You'll find 12 crystals of 5 elements listed below together with their effective hole mass and band gap, each calculated with r2SCAN using VASP.

```
crystal               hole mass (mₑ)  band gap (eV)
Cd5Hg3Te6SeS (P1)                0.1           0.34
AlGa2InSb2As2 (Cm)               0.1           0.46
Sc6AlGa2InN10 (Amm2)             0.5           0.74
Pb2BiSb3S6O6 (P1)                1.5           0.84
Zn4Be2Cd3Hg3S12 (Cm)             0.4           1.18
Al5GaSbAs3P2 (Cm)                0.3           1.22
Al3Ga2In3As2P6 (P1)              0.3           1.49
Sc2Al2Ga2InN7 (Imm2)             0.5           1.78
Mg3Zn2Cd5Se4S6 (P1)              0.7           1.83
ZrHfSiGeO8 (P-1)                 1.7           2.05
ZrTiSnPb3O9 (Cm)                 0.7           3.05
Y3ScZrHfO10 (Cm)                 1.8           4.85
```

Broadly, the larger the effective hole mass, the larger the band gap, though the rule is not strict. There are exceptions, such as Pb2BiSb3S6O6 compared with Sc2Al2Ga2InN7. The effective hole mass is larger for Pb2BiSb3S6O6, at 1.5 mₑ rather than 0.5 mₑ, and yet the band gap is smaller, at 0.84 eV rather than 1.78 eV.